For 15 crystals that contain tin I give here the mean nearest-neighbour distance, Poisson's ratio and transverse speed of sound. The values come from my own calculations with rigid-ion Morse, run in LAMMPS 22 Jul 2025.

| crystal | structure | mean nearest-neighbour distance (Å) | Poisson's ratio | transverse speed of sound (km/s) |
|---|---|---|---|---|
| SnSiO4 | C2 | 1.6827 | 0.339 | 2.40 |
| Mg2Zn2SiSnO8 | Imm2 | 1.8443 | 0.344 | 3.22 |
| SiGe2SnO8 | C2/c | 1.8557 | 0.275 | 4.90 |
| SiGe2SnO8 | P2/m | 1.8573 | 0.288 | 4.73 |
| Zn2SiSnO6 | P2_1/c | 1.8894 | 0.285 | 3.93 |
| Ti3SnO8 | C222 | 1.9239 | 0.323 | 4.01 |
| Mg2SnO4 | Pbam | 2.0197 | 0.278 | 3.92 |
| MgZnSn2O6 | Pmc2_1 | 2.0284 | 0.237 | 3.84 |
| Zr4TiSn3O16 | Pmm2 | 2.0432 | 0.294 | 4.45 |
| ZrSn3O8 | R-3 | 2.0769 | 0.267 | 4.34 |
| Ca2TiSnO6 | Fm-3m | 2.1034 | 0.261 | 4.52 |
| Ba4TiSn3O12 | Im-3m | 2.1994 | 0.255 | 3.63 |
| BaSr2Sn3O9 | P-3m1 | 2.2079 | 0.251 | 3.74 |
| BaSr3Sn4O12 | Im-3m | 2.2087 | 0.254 | 3.74 |
| Sr2ZrSnO6 | Amm2 | 2.2139 | 0.257 | 4.12 |

On the whole, the Poisson's ratio is lower where the mean nearest-neighbour distance is larger. Compare Zr4TiSn3O16 and SiGe2SnO8 (C2/c). Although the mean nearest-neighbour distance of Zr4TiSn3O16 (2.0432 Å) is larger than that of SiGe2SnO8 (C2/c) (1.8557 Å), the Poisson's ratio of Zr4TiSn3O16 (0.294) is higher than that of SiGe2SnO8 (C2/c) (0.275). I find the largest mean nearest-neighbour distance for Sr2ZrSnO6 and the smallest for SnSiO4, at 2.2139 Å and 1.6827 Å respectively.